### Table of distance to the site's neighbours and change in volume per atom: copper-doped crystals

Below are the distance to the site's neighbours and change in volume per atom of 9 copper-doped crystals, as calculated using PET-OMat-S in UPET 0.3.1.

| crystal | crystal structure | defect | mean distance to neighbours (Å) | change in volume (%) |
|---|---|---|---|---|
| MgAu | CsCl type | Cu-doped, cell of 32 atoms | 2.844 | -0.758 |
| Mg2ZnAg | Heusler | Cu-doped, cell of 32 atoms | 2.800 | -1.182 |
| Mg3Sb2 | P-3m1 | Cu-doped, −1.5% biaxial strain in the (0001) plane, cell of 45 atoms | 2.710 | 0.088 |
| NaFe4Sb12 | Im-3 | Cu-doped, cell of 34 atoms | 2.674 | 0.427 |
| CdSe | wurtzite | Cu-doped, cell of 36 atoms | 2.466 | -1.862 |
| Zn2CdSe3 | P3m1 | Cu-doped, cell of 24 atoms | 2.458 | -1.002 |
| ZnO | rock salt | Cu-doped, cell of 32 atoms | 2.169 | 0.079 |
| Mg2SiO4 | spinel | Cu-doped, cell of 56 atoms | 2.111 | -0.009 |
| MgZn5O6 | C222 | Cu-doped, cell of 24 atoms | 2.005 | -0.393 |

The distance to the site's neighbours ranges from 2.005 Å for Cu-doped MgZn5O6 to 2.844 Å for Cu-doped MgAu. For this set of crystals, knowing the distance to the site's neighbours gives little guide to the change in volume per atom. The 3 crystals that contain oxygen have a mean distance to the site's neighbours of 2.095 Å, against 2.659 Å for the remainder.